Mean nearest-neighbour distance, density and formation energy across crystals that contain tin

Using SIESTA 5.4.2 at the PBE level, we have calculated the mean nearest-neighbour distance, density and formation energy of 16 crystals that contain tin, and the table below sets them side by side. Only the mean atomic mass stands apart from the calculated values, because it is determined by the formula.

```
crystal              mean atomic mass (u)  mean nearest-neighbour distance (Å)  density (g/cm³)  formation energy (eV/atom)
Mg2ZrSnO6 (Fm-3m)                    35.5                                2.207              4.3                      −1.997
ZrTiSn2O6 (P4mm)                     47.3                                2.045              5.5                      −2.411
BaSrZrSnO6 (P4/mmm)                  53.1                                2.254              6.0                      −2.868
Rb2Sn2O3 (R-3m)                      65.2                                2.403              4.4                      −1.433
SiSn (wurtzite)                      73.4                                2.637              4.3                       0.163
Ru4Si3Sn (R3)                        75.9                                2.459              8.7                      −0.372
HfSiSnC (P3m1)                       84.3                                2.151              7.3                       0.564
Sn3PbS4 (Pm-3m)                      86.4                                2.962              5.5                      −0.520
GeSnSe2 (R-3m)                       87.3                                2.922              5.6                      −0.367
ZnInNiSn (P3m1)                      89.4                                2.591              7.6                      −0.046
MgZn5Sn2Te8 (P3m1)                  100.6                                2.766              4.9                      −0.323
InCuAg5Sn (Pmm2)                    104.6                                2.900              9.4                       0.010
In3Sn2 (C2/m)                       116.4                                3.324              6.8                       0.035
SnTe (WC type)                      123.2                                3.258              6.0                      −0.171
Au4SnPbP4 (Amm2)                    123.8                                2.420              9.6                      −0.077
In3Au2Pd2Sn (Pmm2)                  133.7                                2.828             10.8                      −0.309
```

Although the density of ZrTiSn2O6, 5.5 g/cm³, is close to that of GeSnSe2, 5.6 g/cm³, the mean atomic mass of the two is clearly different: 47.3 u against 87.3 u. The table suggests that the mean atomic mass generally follows the density: crystals whose density is higher mostly have a mean atomic mass that is higher too. Ru4Si3Sn is one case that doesn't fit. Its density of 8.7 g/cm³ is higher than the 4.9 g/cm³ of MgZn5Sn2Te8. Its mean atomic mass of 75.9 u is lower than the 100.6 u of MgZn5Sn2Te8. Here MgZn5Sn2Te8 is less dense than Ru4Si3Sn in spite of its heavier atoms. The explanation is the volume per atom, 34.42 Å³ for MgZn5Sn2Te8 against 14.54 Å³ for Ru4Si3Sn, since density is the mean atomic mass divided by this volume.